Listed here are 10 crystals that contain lanthanum together with their band gap, effective electron mass and formation energy. The values were computed with PBE in Quantum ESPRESSO.

| crystal | band gap (eV) | electron mass (mₑ) | formation energy (eV/atom) |
|---|---|---|---|
| LaYTa2O8 (P2) | 3.986 | 1.8 | -3.242 |
| La2PbO4 (Cmcm) | 2.741 | 0.6 | -2.631 |
| LaNbPb2O6 (C2/m) | 2.045 | 0.4 | -2.241 |
| LaTaO4 (P-4m2) | 2.076 | 0.9 | -2.862 |
| La3AlO6 (R-3) | 3.971 | 1.9 | -3.211 |
| LaInO3 (Pnma) | 2.731 | 0.5 | -2.468 |
| CsLaHf2O6 (P4/mmm) | 3.343 | 0.6 | -3.204 |
| NaLaW2O8 (I-4) | 4.080 | 1.8 | -2.532 |
| K2La2Hf3O10 (I4/mmm) | 3.532 | 1.5 | -3.157 |
| LaTeBr (Pnma) | 0.719 | 0.6 | -1.817 |

As a tendency, the crystals whose band gap is larger also show a larger effective electron mass. One departure from this concerns La2PbO4 and LaTaO4. Although the band gap of La2PbO4 is larger, at 2.741 eV against 2.076 eV, its effective electron mass is smaller, at 0.6 mₑ against 0.9 mₑ. The effective electron mass ranges from 0.4 mₑ for LaNbPb2O6 to 1.9 mₑ for La3AlO6.